We calculated the density and volume per atom of 8 crystals that contain silicon with PBE, using VASP 6.6.1, and collected the results in the table below. Values of the mean atomic mass were taken from the formula of each crystal rather than from the calculations.

```
crystal  structure  density (g/cm³)  volume per atom (Å³)  mean atomic mass (u)
Lu2Si3P      P-3m1            6.575                  19.6                    78
Si3Te     P6_3/mmc            4.552                  19.3                    53
NaSi2P3      P-3m1            2.734                  17.4                    29
AuSi2       I4/mmm            8.076                  17.4                    84
Si2P          Pa-3            2.883                  16.7                    29
Si5S         P-62m            3.170                  15.1                    29
LiSi3N2     P4/mmm            2.912                  11.3                    20
SiO2          R-3m            3.134                  10.6                    20
```

The volume per atom ranged from 10.6 Å³ for SiO2 to 19.6 Å³ for Lu2Si3P. Across the table, the mean atomic mass and the volume per atom mostly increased together. Against this tendency, the mean atomic mass of AuSi2 (84 u) exceeded that of Si3Te (53 u), while the volume per atom of AuSi2, at 17.4 Å³, was smaller than that of Si3Te, at 19.3 Å³. The mean volume per atom was 17.9 Å³ among the 3 crystals that contain phosphorus and 14.7 Å³ among the others.